**Crystals that contain cobalt: density of states near the Fermi level and net spin moment per atom**

For 9 crystals that contain cobalt, the density of states near the Fermi level and net spin moment per atom listed here come from calculations with MS2, carried out in GPAW 26.7.0. The geometry of each crystal came from an earlier relaxation with PBE, a method other than the one used for the values here. Unlike the other columns, the mean atomic mass needs no calculation of this kind, since it comes straight from the formula.

```
crystal       structure  DOS within 0.2 eV of the Fermi level (states/eV per atom)  net moment per atom (μB)  mean atomic mass (u)
CoO           rock salt                                                       2.21                     1.328                 37.47
Al2CoCu          P4/mmm                                                       0.32                     0.163                 44.11
Ti2AlCo          P4/mmm                                                       0.90                     0.234                 45.41
Ti3Co3Si2Ge         P-6                                                       0.61                     0.112                 49.91
FeCo          CsCl type                                                       0.47                     2.374                 57.39
Co2Cu         CdI2 type                                                       0.76                     1.139                 60.47
CoCu               R-3m                                                       0.46                     0.875                 61.24
Co2AgIr          P4/mmm                                                       0.71                     1.258                104.49
CoW3         Cu3Au type                                                       0.82                     0.334                152.61
```

At one end of the range stands FeCo, whose net spin moment per atom of 2.374 μB is the largest here. At the other end is Ti3Co3Si2Ge, with 0.112 μB. Comparing the net spin moment per atom with the density of states near the Fermi level reveals no obvious pattern among these crystals.